### The electron affinity and minimum direct gap of sheets that contain oxygen from calculation

For 9 sheets that contain oxygen, the electron affinity and minimum direct gap given below were calculated with PBE+D3(BJ) in VASP.

<table>
<tr><th>crystal</th><th>form</th><th>electron affinity (eV)</th><th>minimum direct gap (eV)</th></tr>
<tr><td>TaVO5</td><td>2 layers</td><td>6.8</td><td>2.12</td></tr>
<tr><td>Ge2CO2</td><td>3 layers</td><td>6.0</td><td>1.53</td></tr>
<tr><td>MgH2O2</td><td>5 layers</td><td>1.0</td><td>3.37</td></tr>
<tr><td>YIO</td><td>2 layers</td><td>2.8</td><td>3.75</td></tr>
<tr><td>PtO2</td><td>turned 180°, O over a deeper O</td><td>5.5</td><td>2.03</td></tr>
<tr><td>SbPO4</td><td>single layer</td><td>2.3</td><td>4.45</td></tr>
<tr><td>SnPbO2</td><td>4 layers</td><td>3.9</td><td>1.72</td></tr>
<tr><td>CaCdH4O4</td><td>single layer</td><td>1.7</td><td>2.89</td></tr>
<tr><td>Bi4BrCl3O4</td><td>2 layers</td><td>4.8</td><td>2.56</td></tr>
</table>

At the top of the electron affinity scale stands TaVO5 with 6.8 eV, at the bottom MgH2O2 with 1.0 eV. Crystals with a larger electron affinity tend to have a smaller minimum direct gap. One departure from this trend concerns TaVO5 and SnPbO2. Although the electron affinity of TaVO5 is larger (6.8 eV versus 3.9 eV), its minimum direct gap is larger (2.12 eV versus 1.72 eV).